Let us work through a set of 11 aluminium-doped crystals that contain tin. Their substitution energy and change in volume per atom were calculated with VASP 6.6.1 at the r2SCAN level and are listed below.

| crystal | crystal structure | defect | substitution energy (eV) | change in volume (%) |
|---|---|---|---|---|
| CdSnSe2 | P4/mmm | Al-doped, cell of 32 atoms | 0.35 | -0.397 |
| ZrSnSe2S2 | Cc | Al-doped, cell of 24 atoms | -0.70 | -2.808 |
| ZrPdSn | half-Heusler | Al-doped, cell of 24 atoms | 0.86 | -0.711 |
| MoSn3S8 | R-3m | Al-doped, cell of 24 atoms | -1.43 | -2.429 |
| Nb3Sn | Pm-3n | Al-doped, cell of 32 atoms | 0.02 | -0.814 |
| SnC | zinc blende | Al-doped, cell of 32 atoms | -0.88 | -1.648 |
| Si5Ge6Sn | Pm | Al-doped, cell of 24 atoms | 0.24 | 0.818 |
| Si2GeSn | Pmm2 | Al-doped, cell of 24 atoms | 0.44 | 0.705 |
| Si3Sn | P-4m2 | Al-doped, cell of 32 atoms | 0.12 | -1.109 |
| SiGe3Sn2 | P3m1 | Al-doped, cell of 24 atoms | -0.08 | -1.872 |
| Si5Ge2Sn | P3m1 | Al-doped, cell of 32 atoms | 0.13 | 0.292 |

There is a clear tendency here: where the change in volume per atom is larger, the substitution energy is usually higher too. An exception appears with Al-doped Si5Ge6Sn and Al-doped ZrPdSn. Although Al-doped Si5Ge6Sn has the larger change in volume per atom (0.818 % against -0.711 %), its substitution energy of 0.24 eV is lower than the 0.86 eV of Al-doped ZrPdSn.